## Computed formation energy, shear modulus, bulk modulus and minimum optical phonon frequency for a set of crystals that contain boron

The following table collects formation energy, shear modulus, bulk modulus and minimum optical phonon frequency for 15 crystals that contain boron. These are calculated values, obtained with MACE-MPA-0 using MACE 0.3.16.

| crystal | structure | formation energy (eV/atom) | shear modulus (GPa) | bulk modulus (GPa) | min. optical phonon at Γ (cm⁻¹) |
|---|---|---|---|---|---|
| Al3BAs2P2 | Pmm2 | -0.3118 | 40 | 91.8 | 88 |
| Fe3Ni2IrB6 | Amm2 | -0.2238 | 107 | 257.0 | 86 |
| KNa7B4O10 | P1 | -2.2006 | 21 | 45.9 | 72 |
| ScCrB4 | Pmmm | -0.6276 | 209 | 245.1 | 244 |
| BPC2 | P222_1 | 0.2517 | 107 | 164.0 | 243 |
| GaBAsN | P3m1 | -0.1977 | 50 | 94.1 | 102 |
| LaIn2BO6 | R32 | -2.0837 | 18 | 97.2 | -76 |
| Co2W2BP | Pmn2_1 | -0.4525 | 139 | 330.9 | 104 |
| AgGeBO4 | I-4 | -1.6829 | 35 | 109.1 | 76 |
| Al2BSb2As | Cm | 0.0036 | 28 | 68.6 | 75 |
| In3B2Sb4P | R3m | 0.2470 | 11 | 46.8 | 18 |
| VFeB8 | P2/m | -0.2790 | 222 | 286.5 | 251 |
| B2TeC | I-42d | 0.5053 | 107 | 173.3 | 173 |
| HfCdB2O6 | R-3 | -2.6920 | 57 | 125.0 | 116 |
| FeCoB2 | Imma | -0.3588 | 155 | 261.4 | 171 |

The minimum optical phonon frequency ranges from -76 cm⁻¹ for LaIn2BO6 to 251 cm⁻¹ for VFeB8. There is a tendency in the table for the shear modulus to be higher where the minimum optical phonon frequency is higher. BPC2 and Co2W2BP are one example that goes against this tendency. BPC2 has the higher minimum optical phonon frequency (243 cm⁻¹ against 104 cm⁻¹), but its shear modulus is lower: 107 GPa against 139 GPa. The tendency does not hold for GaBAsN and Fe3Ni2IrB6 either. Of the two, GaBAsN has the higher minimum optical phonon frequency, 102 cm⁻¹ against 86 cm⁻¹ for Fe3Ni2IrB6, while its shear modulus, 50 GPa, is lower than the 107 GPa found for Fe3Ni2IrB6. Among the crystals, 4 contain oxygen. Their mean minimum optical phonon frequency is 47 cm⁻¹, against 141 cm⁻¹ for the other crystals.

The phonon frequencies below follow the usual convention: imaginary frequencies are written as negative numbers. Any negative value therefore tells us that this form of the structure is not stable.